Change in volume per atom and distance to the site's neighbours of point defects in crystals that contain arsenic

The table lists the change in volume per atom and distance to the site's neighbours of 15 point defects in crystals that contain arsenic. All values were calculated with PET-OMAD-S in UPET 0.3.1.

| crystal | crystal structure | defect | change in volume (%) | mean distance to neighbours (Å) |
|---|---|---|---|---|
| BeGeAs2 | R3m | P-doped, cell of 28 atoms | -0.99 | 2.3390 |
| Ga3AlAs4 | Pmm2 | 16.7% Si | -0.77 | 2.3986 |
| Al3GaAs2P2 | Pm | 25% Si | 0.41 | 2.4114 |
| Al2GaInAs3P | Amm2 | Zn-doped, cell of 32 atoms | -0.21 | 2.4240 |
| Al2SbAs | P-4m2 | Ge-doped, cell of 32 atoms | 0.35 | 2.4599 |
| GaIn2As3 | P3m1 | 5.56% Ge | 0.15 | 2.4789 |
| BaPd2AsP | P4/mmm | 25% S | -0.27 | 2.5604 |
| AlGa6As5P2 | R3m | 16.7% Se | 0.91 | 2.5638 |
| Al3BAs2P2 | P3m1 | Pb-doped, cell of 32 atoms | 4.91 | 2.5758 |
| SrAgAs | P6_3/mmc | 12.5% Cd | 1.20 | 2.6267 |
| Al3InAs3P | Pm | Pb-doped, cell of 32 atoms | 2.01 | 2.6933 |
| MgSnAsP | I2_12_12_1 | Bi-doped, cell of 32 atoms | 1.08 | 2.6972 |
| TaSiAs | P4/nmm | 12.5% Zr | 1.22 | 2.7233 |
| Bi3As5 | R3m | 20% Ge | -1.08 | 2.8515 |
| NaBeAs | P6_3/mmc | 25% Cd | -0.94 | 3.0279 |

At 4.91 %, the change in volume per atom of Pb-doped Al3BAs2P2 is the largest in the set. The change in volume per atom of Bi3As5 with 20% Ge is the smallest, at -1.08 %. The change in volume per atom shows no clear trend with the distance to the site's neighbours. The mean change in volume per atom is 1.26 % over the 7 crystals that contain phosphorus and -0.11 % over the remaining ones.